**Formation energy, effective hole mass, mean nearest-neighbour distance and density for a set of crystals of three elements**

For 7 crystals of three elements, the table gives formation energy, effective hole mass, mean nearest-neighbour distance and density as calculated with PBE in VASP 6.6.1.

```
crystal,formation energy (eV/atom),hole mass (mₑ),mean nearest-neighbour distance (Å),density (g/cm³)
RbAg3O2 (P-3m1),-0.416,0.8,2.34,4.7
Ga2BAs3 (Imm2),-0.131,0.1,2.23,5.2
Cu3I2Br (Cm),-0.268,0.5,2.56,5.5
ZnSn2O3 (Cm),-1.223,1.1,2.14,5.7
TiWO5 (Cc),-2.470,3.4,1.82,6.3
NbBiO4 (P-4m2),-1.889,0.7,2.13,7.9
Hf5SiN8 (F-43m),-1.451,0.7,2.01,9.8
```

In most cases, the crystals with the higher formation energy have the smaller effective hole mass. Compare ZnSn2O3 with NbBiO4: formation energy -1.223 eV/atom against -1.889 eV/atom, effective hole mass 1.1 mₑ against 0.7 mₑ. The formation energy of ZnSn2O3 is higher, and still its effective hole mass is larger. Averaged over the 4 crystals that contain oxygen, the effective hole mass is 1.5 mₑ, against 0.4 mₑ for the others.